## Crystals of space group R-3c that contain nitrogen: lattice parameter c and formation energy

This table gathers the lattice parameter c and formation energy of 6 crystals of space group R-3c that contain nitrogen, all computed at the MACE-MPA-0 level with MACE 0.3.16.

```
crystal  c (Å)  formation energy (eV/atom)
NaNO3    17.24                       -1.12
CrMo2N3  16.74                       -0.39
Zr3N2    15.91                       -1.46
Zr3N     15.79                       -0.94
Hf3N2    15.63                       -1.50
Ti3N2    14.66                       -1.54
```

A higher formation energy usually goes along with a larger lattice parameter c, although the pattern is not strict. One departure from the rule concerns CrMo2N3 and NaNO3. Although CrMo2N3 has the higher formation energy (-0.39 eV/atom, compared with -1.12 eV/atom), its lattice parameter c of 16.74 Å is smaller than the 17.24 Å of NaNO3.